### Crystals of space group P4/mmm: volume per atom and density

For 15 crystals of space group P4/mmm, the volume per atom and density were calculated with PBE in VASP 6.6.1. The results are listed in the table below. The mean atomic mass follows from the formula of each crystal and therefore does not depend on the calculations.

```
crystal,mean atomic mass (u),volume per atom (Å³),density (g/cm³)
Na,23.0,40.0,1.0
Al2BC3,16.8,12.0,2.3
Cs3Sc2,97.7,59.0,2.8
ScF5,23.3,13.6,2.8
SiSbS3,49.2,27.0,3.0
CaZrGe,68.0,35.7,3.2
YTaI6,128.9,49.2,4.3
TiSn2Te4,113.7,31.3,6.0
ZrWS5,62.2,16.8,6.1
Y2PbF2,84.6,20.2,6.9
InBiSe4,106.6,25.3,7.0
NaTaSe2,90.5,19.8,7.6
NaW,103.4,20.1,8.5
W4Si,152.7,19.9,12.8
AuW,190.4,16.6,19.0
```

There is a general tendency for the density to be higher where the mean atomic mass is higher. YTaI6 and NaTaSe2 run against this tendency. Although the mean atomic mass of YTaI6 is higher, 128.9 u as against 90.5 u, its density (4.3 g/cm³) is lower than that of NaTaSe2 (7.6 g/cm³). Although its atoms are heavier on average, YTaI6 is the less dense of the two. Its atoms take up more room, 49.2 Å³ compared with 19.8 Å³ for NaTaSe2. Since density is mean atomic mass over volume per atom, this difference in volume decides the result. No crystal in the table exceeds the density of AuW, which is 19.0 g/cm³, and none falls below that of Na, which is 1.0 g/cm³. Of the crystals in the table, 4 contain tungsten. Their mean density is 11.6 g/cm³, against 4.3 g/cm³ for the remaining crystals.